Calculated change in volume per atom and distance to the site's neighbours of point defects in crystals that contain nitrogen

The table lists the change in volume per atom and distance to the site's neighbours of 13 point defects in crystals that contain nitrogen, all calculated with r2SCAN in the unnamed plane-wave code.

```
crystal     crystal structure                      defect  change in volume (%)  mean distance to neighbours (Å)
Li2MnN2                 P-3m1                     4.17% C                 0.505                             2.01
AlN                 rock salt                     6.25% C                 1.122                             2.02
GaN                  wurtzite                      25% Au                 6.838                             2.14
Y2ScAlN4                  R3m                      25% Ti                -6.031                             2.18
PtN2                     Pa-3  In-doped, cell of 48 atoms                 1.500                             2.19
Ti7C3N4                   R3m                    4.76% Zr                 1.466                             2.22
Hf2Ti2NbN5                R3m                      25% Zr                 0.308                             2.26
ZrHfN2                   C2/m                     12.5% C                 1.045                             2.26
ZrN                 rock salt   W-doped, cell of 32 atoms                -1.188                             2.28
CuPN2                   I-42d                    12.5% Ge                18.440                             2.32
WN                    WC type  Cl-doped, cell of 36 atoms                 2.658                             2.38
Sc3In2N5                 C2/m                      25% Cd                 0.491                             2.38
AcN                  wurtzite                    8.33% Si                 3.853                             3.01
```

The calculated change in volume per atom was largest for CuPN2 with 12.5% Ge (18.440 %) and smallest for Y2ScAlN4 with 25% Ti (-6.031 %). In this set of crystals, the distance to the site's neighbours gave no clear indication of the change in volume per atom.